Logged here are 10 crystals of four elements with their mean nearest-neighbour distance and density of states near the Fermi level, computed at the PBEsol level using VASP 6.6.1.

```
crystal,structure,mean nearest-neighbour distance (Å),DOS within 0.2 eV of the Fermi level (states/eV per atom)
CaZn2SbN,Pmmm,2.3285,0.28
Fe2SnPbO6,P4/mmm,2.0547,0.43
Pd4PtRuSi3,Pm,2.4085,0.39
GaAuAsP,P3m1,2.3808,0.50
TaSi3Ge2C2,Cm,2.0590,0.25
MnInNiAu,F-43m,2.7125,0.57
Ti2Ta3Sn2C3,P3m1,2.2167,0.78
Zr2HfTiSi4,Pmm2,2.6519,0.41
NbV2CN2,Immm,2.0685,0.65
VMnBiAs,P3m1,2.5483,0.61
```

Of the crystals listed, MnInNiAu has the largest mean nearest-neighbour distance, at 2.7125 Å, whilst Fe2SnPbO6 has the smallest, at 2.0547 Å. In this table there is no clear relation between mean nearest-neighbour distance and density of states near the Fermi level. Although the mean nearest-neighbour distance of TaSi3Ge2C2 (2.0590 Å) is close to that of NbV2CN2 (2.0685 Å), the density of states near the Fermi level is quite different, 0.25 states/eV per atom for TaSi3Ge2C2 and 0.65 states/eV per atom for NbV2CN2.